Calculated values of volume per atom, density and minimum direct gap for crystals that contain phosphorus

Listed below are 13 crystals that contain phosphorus. For each, the volume per atom, density and minimum direct gap were obtained by calculation with r2SCAN in the unnamed plane-wave code.

```
crystal	volume per atom (Å³)	density (g/cm³)	minimum direct gap (eV)
YPO4 (I4_1/amd)	12.0	4.25	6.8
Al2B3P2N3 (Cm)	10.1	3.13	1.9
MgSiP2 (I-42d)	20.9	2.28	1.6
Ga7As5P2 (R3m)	22.0	4.98	1.2
Ta2NbPO10 (Pmm2)	11.4	6.69	1.2
B3Sb2P (P3m1)	15.9	5.34	1.1
Al6SbAs4P (P3m1)	23.5	3.62	1.0
CuP2 (P2_1/c)	16.0	4.35	1.0
Rb2P3 (Fmmm)	32.2	2.72	1.0
In6AsP5 (C222)	26.2	4.85	0.9
SrZn2AsP (P4mm)	24.0	4.48	0.6
Ga4SbAsP2 (Pm)	22.9	4.87	0.3
GaIn2As2P (P3m1)	25.7	5.18	0.1
```

The largest minimum direct gap in the table belongs to YPO4, with 6.8 eV, and the smallest to GaIn2As2P, with 0.1 eV. The minimum direct gap and the volume per atom tend to move in opposite directions across the table. A counterexample is provided by Rb2P3 and Ga4SbAsP2. The minimum direct gap is 1.0 eV for Rb2P3 and 0.3 eV for Ga4SbAsP2, so that of Rb2P3 is larger. The volume per atom is 32.2 Å³ for Rb2P3 and 22.9 Å³ for Ga4SbAsP2, so that of Rb2P3 is larger.

Whether each of these crystals can be synthesized is not decided by such calculations, and some are known only as computed structures.